## Mean nearest-neighbour distance and density for crystals that contain carbon: calculated values

We computed mean nearest-neighbour distance and density with PET-MAD-S 1.6 in UPET 0.3.1 for 11 crystals that contain carbon, and the table gives the results. Unlike the other columns, the mean atomic mass needs no calculation, since the formula fixes it.

| crystal | mean nearest-neighbour distance (Å) | mean atomic mass (u) | density (g/cm³) |
|---|---|---|---|
| Si3PbC4 (Pmm2) | 1.931 | 42.4 | 5.8 |
| Na2PtC2 (P-3m1) | 1.955 | 53.0 | 4.9 |
| GeSnC2 (Cm) | 2.029 | 53.8 | 6.4 |
| GeSn3C4 (R3m) | 2.037 | 59.6 | 6.3 |
| TiC (zinc blende) | 2.042 | 29.9 | 3.8 |
| Ta2Al3C4 (P6_3/mmc) | 2.053 | 54.5 | 8.1 |
| Ti5W3C4 (R3m) | 2.104 | 69.9 | 9.1 |
| NbMoC2 (P4/mmm) | 2.212 | 53.2 | 8.1 |
| Ti2TaSiC2 (P6_3mc) | 2.231 | 54.8 | 7.4 |
| Hf6AlSiC4 (P-6m2) | 2.364 | 97.8 | 11.0 |
| ZrWC (P4_2/mcm) | 2.427 | 95.7 | 11.9 |

For the density, the extremes are ZrWC (11.9 g/cm³) and TiC (3.8 g/cm³). As a rule, crystals with a higher mean atomic mass here also have a higher density, though not every pair follows it. The tendency does not hold for GeSn3C4 compared with NbMoC2. Although the mean atomic mass of GeSn3C4 is higher, at 59.6 u against 53.2 u, its density of 6.3 g/cm³ is lower than the 8.1 g/cm³ of NbMoC2. GeSn3C4 is less dense than NbMoC2 even though its atoms are heavier. The reason is that they take up more room, 15.601 Å³ per atom against 10.860 Å³.